We calculate the Debye temperature and mean nearest-neighbour distance of 9 crystals of three elements with LDA, using GPAW, and collect the values in the table below. The formula fixes the mean atomic mass, so this column does not depend on the calculations.

```
crystal                elastic Debye temperature (K)  mean atomic mass (u)  mean nearest-neighbour distance (Å)
Ti2AlB6 (R-3m)                               1196.72                  20.8                                1.921
VSiGe (I4mm)                                  629.87                  50.6                                2.561
AlFe2Sn (Heusler)                             497.29                  64.3                                2.538
GaAlAs2 (P-4m2)                               358.53                  61.6                                2.438
Ti2MnCr (Heusler)                             355.34                  50.7                                2.541
ScPdSb (half-Heusler)                         327.96                  91.0                                2.697
In4SbP3 (P-43m)                               265.26                  84.2                                2.567
GaTlSe2 (I4/mcm)                              182.86                 108.0                                2.611
Cs2TeCl6 (Fm-3m)                              172.12                  67.3                                2.751
```

The Debye temperature ranges from 172.12 K for Cs2TeCl6 to 1196.72 K for Ti2AlB6. Where the mean nearest-neighbour distance is larger, the Debye temperature is mostly lower. The tendency does not hold for VSiGe and GaAlAs2. With 2.561 Å against 2.438 Å, VSiGe has the larger mean nearest-neighbour distance, yet its Debye temperature is higher: 629.87 K against 358.53 K. Averaged over the 3 crystals that contain aluminium, the Debye temperature is 684.18 K, compared with 322.24 K for the rest.